In UPET, we ran PET-OMAD-S calculations on 10 crystals that contain potassium. The table holds the resulting volume per atom, formation energy and density.

\begin{tabular}{lrrrr}
\hline
crystal & structure & volume per atom (Å³) & formation energy (eV/atom) & density (g/cm³) \\
\hline
KCu2BN2 & I4/mmm & 11.57 & 0.00 & 4.9 \\
KNa3Cu4Mo4N8 & I-4m2 & 14.97 & -0.01 & 4.8 \\
KNbS3 & Amm2 & 23.02 & -1.02 & 3.3 \\
KCd4As3 & R-3m & 25.68 & -0.21 & 5.8 \\
CsKAgSbCl6 & F-43m & 29.20 & -1.29 & 3.5 \\
KHS & Pmc2\_1 & 30.38 & -0.75 & 1.3 \\
CsKSn2P2 & P3m1 & 30.57 & -0.36 & 4.3 \\
K2GeSnSb2 & P3m1 & 33.44 & -0.30 & 4.2 \\
KBaInP2 & P-4m2 & 37.32 & -0.30 & 3.1 \\
K5Ca2Bi3 & I4/mmm & 40.12 & -0.55 & 3.7 \\
\hline
\end{tabular}

Crystals with a higher density tend to have a higher formation energy as well. Not every pair fits. Take K5Ca2Bi3 (density 3.7 g/cm³, formation energy -0.55 eV/atom) and KBaInP2 (density 3.1 g/cm³, formation energy -0.30 eV/atom): K5Ca2Bi3 has the higher density, yet its formation energy is lower. With 5.8 g/cm³, the density of KCd4As3 is the highest in this table. The density of KHS, 1.3 g/cm³, is the lowest.